# Results for crystals that contain oxygen: transverse speed of sound, density and Young's modulus

The table lists the transverse speed of sound, density and Young's modulus of 12 crystals that contain oxygen, which I calculated with PBE in GPAW.

<table>
<tr><th>crystal</th><th>transverse speed of sound (km/s)</th><th>density (g/cm³)</th><th>Young's modulus (GPa)</th></tr>
<tr><td>BaMoGeO6 (P312)</td><td>2.638</td><td>4.956</td><td>92</td></tr>
<tr><td>Zn2SO (P-4m2)</td><td>2.751</td><td>4.678</td><td>94</td></tr>
<tr><td>CaCdSn2O6 (R3)</td><td>2.894</td><td>5.914</td><td>131</td></tr>
<tr><td>LuYP2O8 (I-4m2)</td><td>3.491</td><td>5.196</td><td>165</td></tr>
<tr><td>ZnAl4CdO8 (F-43m)</td><td>4.090</td><td>4.734</td><td>207</td></tr>
<tr><td>Ba2Ta2O7 (Fd-3m)</td><td>3.416</td><td>7.468</td><td>219</td></tr>
<tr><td>PbTiO3 (cubic perovskite)</td><td>3.363</td><td>8.050</td><td>233</td></tr>
<tr><td>MnSnO4 (Cmmm)</td><td>3.892</td><td>5.950</td><td>234</td></tr>
<tr><td>CaNb2O6 (Fm-3m)</td><td>4.801</td><td>4.331</td><td>255</td></tr>
<tr><td>ZrGeO4 (Pmn2_1)</td><td>4.323</td><td>5.546</td><td>266</td></tr>
<tr><td>CaTa2O6 (Fm-3m)</td><td>4.039</td><td>6.620</td><td>275</td></tr>
<tr><td>TiGeO4 (Cmmm)</td><td>4.878</td><td>4.974</td><td>299</td></tr>
</table>

Of all entries, TiGeO4 shows the highest transverse speed of sound, at 4.878 km/s, while the lowest transverse speed of sound belongs to BaMoGeO6, at 2.638 km/s. Broadly, the transverse speed of sound rises with the Young's modulus across the table, though not in every case. An exception to this tendency: PbTiO3 has a Young's modulus of 233 GPa, above the 165 GPa of LuYP2O8, but its transverse speed of sound (3.363 km/s) is lower than that of LuYP2O8 (3.491 km/s). MnSnO4 likewise does not follow the tendency when compared with ZnAl4CdO8. Its Young's modulus is higher (234 GPa versus 207 GPa), but its transverse speed of sound is lower (3.892 km/s versus 4.090 km/s).